# Crystals of space group P4/mmm compared by density of states near the Fermi level and mean nearest-neighbour distance

The table below lists the density of states near the Fermi level and mean nearest-neighbour distance of 11 crystals of space group P4/mmm, as calculated with LAK in VASP.

```
crystal    DOS within 0.2 eV of the Fermi level (states/eV per atom)  mean nearest-neighbour distance (Å)
HfTiN2                                                          0.41                                2.214
CrMoO6                                                          0.45                                1.840
FeNiSi4                                                         0.37                                2.318
LiBi                                                            0.33                                3.266
Sr2NbBiO6                                                       0.12                                2.261
LiMgH2                                                          0.20                                2.037
TiCrCN                                                          0.10                                2.135
SrMg2Pb                                                         0.49                                3.353
TiNbCN                                                          0.39                                2.212
LiNiO2                                                          0.55                                1.924
TiVCN                                                           0.54                                2.107
```

The density of states near the Fermi level ranges from 0.10 states/eV per atom for TiCrCN to 0.55 states/eV per atom for LiNiO2. Within this table, the mean nearest-neighbour distance and the density of states near the Fermi level show no clear relation to each other. The mean nearest-neighbour distance hardly distinguishes TiCrCN (2.135 Å) from TiVCN (2.107 Å), whereas the density of states near the Fermi level does, being 0.10 states/eV per atom for the former and 0.54 states/eV per atom for the latter.